The maximum zone-centre phonon frequency without LO shift, mean nearest-neighbour distance and formation energy shown here for 6 crystals of four elements come from rev-vdW-DF2 calculations run in CP2K.

```
crystal,"max. phonon at Γ, no LO shift (cm⁻¹)",mean nearest-neighbour distance (Å),formation energy (eV/atom)
K3BaSe2Br (P4/mmm),138.54,3.278,-1.53
SnBiSbTe4 (R3m),153.67,3.139,-0.23
GeSb2Te2Se2 (R3m),180.64,2.917,-0.18
ScGeBiTe4 (R3m),218.11,2.981,-0.56
PtSnSe2S2 (P-3m1),312.03,2.586,-0.37
LaYGa4Rh6 (P6/mmm),313.22,2.626,-0.77
```

Mean nearest-neighbour distance ranges from 2.586 Å for PtSnSe2S2 to 3.278 Å for K3BaSe2Br. In most cases, the crystals whose maximum zone-centre phonon frequency without LO shift is higher have a smaller mean nearest-neighbour distance. Against the tendency, ScGeBiTe4 has a higher maximum zone-centre phonon frequency without LO shift than GeSb2Te2Se2 (218.11 cm⁻¹ against 180.64 cm⁻¹) and still a mean nearest-neighbour distance that is larger, 2.981 Å against 2.917 Å.